The change in volume per atom and distance to the site's neighbours were calculated for 11 lithium-doped crystals. The method is r2SCAN. The program is the unnamed code.

```
crystal     crystal structure                      defect  change in volume (%)  mean distance to neighbours (Å)
IrO2                 P4_2/mnm  Li-doped, cell of 24 atoms                  -1.2                           2.0102
Zn2SeS                   P3m1  Li-doped, cell of 36 atoms                  -0.1                           2.4336
GaAs                 wurtzite  Li-doped, cell of 36 atoms                  -0.1                           2.4631
Co                        hcp  Li-doped, cell of 36 atoms                   0.2                           2.4794
InSb              zinc blende  Li-doped, cell of 32 atoms                  -1.5                           2.6901
Cu2HgSnTe4              I-42m  Li-doped, cell of 40 atoms                  -1.2                           2.7454
In2AuSn2                 C222  Li-doped, cell of 30 atoms                   0.0                           2.8733
In4CuAg                  I422  Li-doped, cell of 24 atoms                   1.2                           2.9216
SnSe                rock salt  Li-doped, cell of 32 atoms                  -1.2                           2.9395
MgAl2Cu                  Cmcm  Li-doped, cell of 48 atoms                  -0.2                           2.9708
MgSc                CsCl type  Li-doped, cell of 32 atoms                  -0.3                           3.0744
```

The largest value of the change in volume per atom is 1.2 %, for Li-doped In4CuAg. The smallest is -1.5 %, for Li-doped InSb. Knowing the change in volume per atom does not help to predict the distance to the site's neighbours in this set.